# Densities of states near the Fermi level calculated for crystals of space group Pmm2 that contain tin

We report here the densities of states near the Fermi level of 12 crystals of space group Pmm2 that contain tin, as calculated at the PBEsol level in FLEUR. The crystal structures used in these calculations had previously been relaxed with PBE. Unlike the other columns, the mean atomic mass is obtained from the formula rather than from the calculations.

```
crystal	DOS within 0.2 eV of the Fermi level (states/eV per atom)	mean atomic mass (u)
CuAg2Sn	0.278	99.5
Cu3Ag3Sn2	0.288	94.0
Ag5PdSn2	0.293	110.4
Zn3Pt3SnSb	0.302	127.7
Au5PdSn2	0.306	166.1
Cd3Pt3SnSb	0.310	145.4
In3Cu4Sn	0.334	89.7
NiAg5Sn2	0.364	104.4
In2Ag4SnSb	0.386	112.7
In5PdSn2	0.430	114.7
Ga3Au3Sn2	0.473	129.7
Ni5PdSn2	0.661	79.7
```

Values of the density of states near the Fermi level range from 0.278 states/eV per atom for CuAg2Sn to 0.661 states/eV per atom for Ni5PdSn2. For the crystals in the table, the mean atomic mass and the density of states near the Fermi level appear to be unrelated. Zn3Pt3SnSb and Ga3Au3Sn2 have almost the same mean atomic mass (127.7 u and 129.7 u) but clearly different values of the density of states near the Fermi level (0.302 states/eV per atom and 0.473 states/eV per atom).